Computed effective electron mass and band gap for crystals that contain nitrogen

Calculations with PBE in Quantum ESPRESSO 7.5 provided the effective electron mass and band gap of the 10 crystals that contain nitrogen listed here. The geometries were taken from an earlier relaxation with PBEsol.

| crystal | structure | electron mass (mₑ) | band gap (eV) |
|---|---|---|---|
| Hf3Ge3N8 | C2 | 0.63 | 1.812 |
| HfNF | half-Heusler | 1.11 | 4.020 |
| Al2GaN3 | Cm | 0.27 | 3.285 |
| Sc2GaN3 | I4/mmm | 0.25 | 0.432 |
| Ca2ZnN2 | I4/mmm | 1.22 | 0.717 |
| B3PN2 | Cm | 0.50 | 1.183 |
| Sc4AlGaN6 | Cm | 0.52 | 0.938 |
| YAl2InN4 | P4/mmm | 0.16 | 0.877 |
| Si2N2O | Cmc2_1 | 0.46 | 5.068 |
| MgSiN2 | I-42d | 0.43 | 3.520 |

The largest band gap belongs to Si2N2O (5.068 eV). The smallest belongs to Sc2GaN3 (0.432 eV). In this table, the effective electron mass and the band gap show no clear relation.